Crystals of space group R3m that contain sulfur: computed band gap and lattice parameter a

This memo covers 11 crystals of space group R3m that contain sulfur. For each one the table gives band gap and lattice parameter a, as calculated with PBE+D3(BJ) in CP2K.

| crystal | band gap (eV) | a (Å) |
|---|---|---|
| GaAuTeS | 0.00 | 4.20 |
| Al2CuS4 | 0.00 | 3.55 |
| BiS3 | 0.00 | 4.09 |
| In4Se3S | 0.17 | 4.03 |
| CdHgS2 | 0.17 | 4.18 |
| Bi2TeSeS | 0.20 | 4.19 |
| ZnHgS2 | 0.38 | 3.98 |
| Sb2TeSeS | 0.43 | 4.07 |
| CdPbS2 | 1.21 | 4.22 |
| MgZn2Cd2S5 | 1.42 | 3.97 |
| ZnS | 2.11 | 3.81 |

The lattice parameter a is largest for CdPbS2, at 4.22 Å, and smallest for Al2CuS4, at 3.55 Å. We could not find any clear link between band gap and lattice parameter a in these results. Averaged over the 3 crystals that contain tellurium, the lattice parameter a is 4.15 Å. The others average 3.98 Å.